Calculations with RPBE in SIESTA yield the surface energy and mean nearest-neighbour distance for 10 films that contain nitrogen. These values make up the table.

```
crystal        crystal structure    film  surface energy (J/m²)  mean nearest-neighbour distance (Å)
Ti2N(001)                 rutile   4.6 Å                  2.512                               1.9807
AlN(110)             zinc blende  14.0 Å                  2.271                               1.8813
Ti7C2N5(001)                C2/m  13.2 Å                  2.016                               2.0563
VN(10-10)              NiAs type   4.8 Å                  1.977                               1.9988
ZrN(001)               rock salt   4.6 Å                  1.349                               2.2667
TiMoN2(11-20)              P-6m2   3.5 Å                  1.269                               1.9902
LuN(001)               rock salt  11.9 Å                  1.119                               2.3469
InN(001)               rock salt   7.1 Å                  0.694                               2.3630
Al2PN(11-20)                 R3m   6.9 Å                  0.468                               1.9959
CsLaNF(11-20)                R3m   3.9 Å                  0.364                               2.4582
```

As a rule, a higher surface energy goes with a smaller mean nearest-neighbour distance, though the rule need not hold for every pair. The tendency does not hold for Ti7C2N5(001) and TiMoN2(11-20). Although the surface energy is higher for Ti7C2N5(001), at 2.016 J/m² compared with 1.269 J/m², its mean nearest-neighbour distance of 2.0563 Å is larger than the 1.9902 Å of TiMoN2(11-20). Among these crystals, CsLaNF(11-20) reaches the largest mean nearest-neighbour distance. The crystal with the smallest mean nearest-neighbour distance is AlN(110).